Data on volume per atom and density for crystals that contain zirconium

Calculations with PBE in the unnamed plane-wave code give the volume per atom and density of 10 crystals that contain zirconium, collected in the table. The mean atomic mass is not a calculated result but follows from the chemical formula.

```json
[
  {"crystal": "ZrSi6", "structure": "P6/mmm", "volume per atom (Å³)": 17.24, "density (g/cm³)": 3.57, "mean atomic mass (u)": 37.1},
  {"crystal": "ZrTa3Nb", "structure": "Pm-3m", "volume per atom (Å³)": 22.41, "density (g/cm³)": 10.77, "mean atomic mass (u)": 145.4},
  {"crystal": "ZrC", "structure": "WC type", "volume per atom (Å³)": 13.61, "density (g/cm³)": 6.30, "mean atomic mass (u)": 51.6},
  {"crystal": "ZrHf2C3", "structure": "P-6m2", "volume per atom (Å³)": 15.64, "density (g/cm³)": 8.57, "mean atomic mass (u)": 80.7},
  {"crystal": "ZrO2", "structure": "C2/c", "volume per atom (Å³)": 11.55, "density (g/cm³)": 5.91, "mean atomic mass (u)": 41.1},
  {"crystal": "ZrNbSe3", "structure": "P-6m2", "volume per atom (Å³)": 25.14, "density (g/cm³)": 5.56, "mean atomic mass (u)": 84.2},
  {"crystal": "ZrHf2C3", "structure": "P-3m1", "volume per atom (Å³)": 12.74, "density (g/cm³)": 10.52, "mean atomic mass (u)": 80.7},
  {"crystal": "Zr3H2", "structure": "P-3m1", "volume per atom (Å³)": 14.40, "density (g/cm³)": 6.36, "mean atomic mass (u)": 55.1},
  {"crystal": "Sc3ZrF2", "structure": "P4mm", "volume per atom (Å³)": 18.20, "density (g/cm³)": 4.02, "mean atomic mass (u)": 44.0},
  {"crystal": "Zr3H2", "structure": "P6/mmm", "volume per atom (Å³)": 18.12, "density (g/cm³)": 5.05, "mean atomic mass (u)": 55.1}
]
```

Crystals with a higher density tend to have a higher mean atomic mass as well. The trend does not hold for Zr3H2 (P-3m1) and ZrNbSe3. Although the density of Zr3H2 (P-3m1) is higher (6.36 g/cm³ versus 5.56 g/cm³), its mean atomic mass, 55.1 u, is lower than that of ZrNbSe3, 84.2 u. ZrNbSe3 is the less dense of the two despite its heavier atoms, because they occupy more space: 25.14 Å³ per atom against 14.40 Å³ for Zr3H2 (P-3m1). The comparison of ZrO2 with Zr3H2 (P6/mmm) shows the same kind of deviation, as ZrO2 has a higher density, 5.91 g/cm³ compared with 5.05 g/cm³, and nevertheless a lower mean atomic mass, 41.1 u compared with 55.1 u. Comparing Zr3H2 (P6/mmm) with ZrO2, the former has the heavier atoms yet the lower density. The difference in volume per atom, 18.12 Å³ versus 11.55 Å³, explains this. With 10.77 g/cm³, ZrTa3Nb shows the highest density. ZrSi6 shows the lowest, with 3.57 g/cm³. The 3 crystals that contain carbon have a mean density of 8.46 g/cm³, the others one of 5.89 g/cm³.